Table below has 9 crystals that contain iron. Columns: transverse speed of sound, density and volume per atom. All values calculated with WC in SIESTA.

| crystal | transverse speed of sound (km/s) | density (g/cm³) | volume per atom (Å³) |
|---|---|---|---|
| FeSi (CsCl type) | 4.3 | 6.758 | 10.312 |
| FeSi (P2_13) | 4.6 | 6.472 | 10.768 |
| AlFeBi2O6 (R3) | 2.8 | 8.448 | 11.730 |
| TaFe3 (Fm-3m) | 2.7 | 11.600 | 12.472 |
| Fe3Au (Cu3Au type) | 2.2 | 11.650 | 12.988 |
| FeRuS4 (P2/m) | 4.7 | 5.532 | 14.266 |
| VFeSb (half-Heusler) | 2.5 | 7.967 | 15.879 |
| FeAu3 (Cu3Au type) | 0.7 | 16.577 | 16.196 |
| NbFeSb (half-Heusler) | 3.1 | 8.662 | 17.287 |

Largest value of transverse speed of sound is for FeRuS4 (4.7 km/s). Smallest is for FeAu3 (0.7 km/s). Most crystals here follow one pattern. The higher the transverse speed of sound, the lower the density. A few break it. Not all pairs follow. For NbFeSb, transverse speed of sound is 3.1 km/s and density is 8.662 g/cm³. For VFeSb, transverse speed of sound is 2.5 km/s and density is 7.967 g/cm³. So the higher transverse speed of sound comes with the higher density here.